Lattice parameter a and minimum direct gap for a set of crystals with the cubic perovskite structure

The following table presents calculated values of the lattice parameter a and minimum direct gap for 12 crystals with the cubic perovskite structure. The calculations were performed in VASP 6.6.1 with PBE.

| crystal | a (Å) | minimum direct gap (eV) |
|---|---|---|
| CaSiO3 | 3.6086 | 4.503 |
| LaGaO3 | 3.9164 | 3.613 |
| LiTaO3 | 3.9612 | 3.104 |
| NaTaO3 | 3.9803 | 3.016 |
| CsPbF3 | 4.9004 | 2.948 |
| KTaO3 | 4.0285 | 2.741 |
| RbTaO3 | 4.0694 | 2.495 |
| NaNbO3 | 3.9738 | 2.406 |
| CaSnO3 | 4.0663 | 2.329 |
| RbPbCl3 | 5.7036 | 2.188 |
| TlSnF3 | 4.7129 | 1.819 |
| RbPbBr3 | 5.9791 | 1.762 |

Among these crystals, the minimum direct gap is largest for CaSiO3 (4.503 eV) and smallest for RbPbBr3 (1.762 eV). On the whole, the lattice parameter a is smaller where the minimum direct gap is larger.

The tendency does not hold for CsPbF3 and NaNbO3. The minimum direct gap is 2.948 eV for CsPbF3 and 2.406 eV for NaNbO3, but the lattice parameter a of CsPbF3, 4.9004 Å, is larger than the 3.9738 Å of NaNbO3. A mean minimum direct gap of 3.026 eV is found for the 8 crystals that contain oxygen, compared with 2.179 eV for the rest of the table.